# Calculated Poisson's ratio and volume per atom of crystals of space group C2/m

This memo collects calculated Poisson's ratio and volume per atom for 8 crystals of space group C2/m. The calculations were run with PBEsol in Quantum ESPRESSO 7.5.

| crystal | Poisson's ratio | volume per atom (Å³) |
|---|---|---|
| Na3YIn2S6 | 0.25 | 21.3 |
| YSc2Al3N6 | 0.22 | 10.4 |
| Mg5ZnSe6 | 0.24 | 19.9 |
| Mg3ZnSe4 | 0.24 | 19.8 |
| Mg2ZnCdSe4 | 0.28 | 20.3 |
| Mg2ZnCdS4 | 0.28 | 17.6 |
| K3La2YTe6 | 0.26 | 36.4 |
| Ca2CdC3N6 | 0.38 | 13.8 |

- Knowing the Poisson's ratio of a crystal in this table says little about its volume per atom.
- Averaged over the 3 crystals that contain cadmium, the Poisson's ratio is 0.31, compared with 0.24 for the rest.
- At the upper end of the Poisson's ratio values is Ca2CdC3N6, with 0.38. At the lower end is YSc2Al3N6, with 0.22.